**Computed density of states near the Fermi level, density and mean nearest-neighbour distance of crystals that contain titanium**

For 10 crystals that contain titanium, the density of states near the Fermi level, density and mean nearest-neighbour distance given here were obtained from calculations with r2SCAN+rVV10, performed in the unnamed code. The mean atomic mass requires no calculation of the crystal, since it is fixed by the chemical formula.

\begin{tabular}{lrrrr}
\hline
crystal & DOS within 0.2 eV of the Fermi level (states/eV per atom) & mean atomic mass (u) & density (g/cm³) & mean nearest-neighbour distance (Å) \\
\hline
Ti3Ni2Mo (P4/mmm) & 1.1 & 59.49 & 7.034 & 2.6129 \\
TiCo (CsCl type) & 0.6 & 53.40 & 6.709 & 2.5798 \\
TiTaSi (P-62m) & 0.8 & 85.63 & 9.150 & 2.5625 \\
TiPdGe (P-62m) & 0.5 & 75.64 & 8.157 & 2.5549 \\
Ti2MoSe6 (C2/m) & 0.5 & 73.95 & 5.790 & 2.5296 \\
TiCoMo (Ima2) & 1.0 & 67.58 & 8.092 & 2.4802 \\
TiSi (Pnma) & 0.3 & 37.98 & 4.302 & 2.4721 \\
TiNiSi (P-62m) & 0.6 & 44.88 & 5.795 & 2.4066 \\
Hf3TiN4 (Pmmm) & 0.3 & 79.92 & 11.984 & 2.2120 \\
Ti2BC (P2\_1/m) & 0.4 & 29.64 & 4.699 & 2.0131 \\
\hline
\end{tabular}

A higher mean atomic mass is, for the most part, accompanied by a higher density. A counterexample is provided by Ti2MoSe6 and Ti3Ni2Mo. With a mean atomic mass of 73.95 u, Ti2MoSe6 exceeds the 59.49 u of Ti3Ni2Mo in this respect, yet its density is lower: 5.790 g/cm³, as opposed to 7.034 g/cm³ for Ti3Ni2Mo. Ti2MoSe6 has heavier atoms than Ti3Ni2Mo and is nevertheless less dense. The explanation lies in the volume per atom, which is 21.2 Å³ for Ti2MoSe6 and 14.0 Å³ for Ti3Ni2Mo, since density is the ratio of mean atomic mass to volume per atom. Among the crystals in the table, Hf3TiN4 has the highest density, at 11.984 g/cm³, and TiSi has the lowest density, at 4.302 g/cm³.